The following values of mean nearest-neighbour distance and refractive index for 9 crystals of space group I-4 that contain germanium are calculated, not measured. The calculations used PBE as implemented in VASP 6.6.1. Some of the crystals here exist only on paper, and calculations of this sort cannot show which of them can be made.

\begin{tabular}{lrr}
\hline
crystal & mean nearest-neighbour distance (Å) & long-wavelength refractive index \\
\hline
SiGe5N8 & 1.8192 & 2.37 \\
Si9Ge & 2.3723 & 3.66 \\
ZrHfGe2O8 & 1.8530 & 2.19 \\
Si5GeN8 & 1.7581 & 2.20 \\
LiGeBO4 & 1.6025 & 1.74 \\
SiGeO4 & 1.6565 & 1.57 \\
GeSnSe4 & 2.4264 & 2.64 \\
GeSnO4 & 1.8036 & 1.71 \\
ZrSi4GeN8 & 1.7775 & 2.38 \\
\hline
\end{tabular}

GeSnSe4 has the largest mean nearest-neighbour distance in the table, at 2.4264 Å, while LiGeBO4 has the smallest, at 1.6025 Å. There is a broad tendency for the refractive index and the mean nearest-neighbour distance to rise together, with some exceptions. The tendency does not hold for ZrSi4GeN8 and ZrHfGe2O8. Although ZrSi4GeN8 has a higher refractive index (2.38, against 2.19 for ZrHfGe2O8), its mean nearest-neighbour distance of 1.7775 Å is smaller than the 1.8530 Å of ZrHfGe2O8.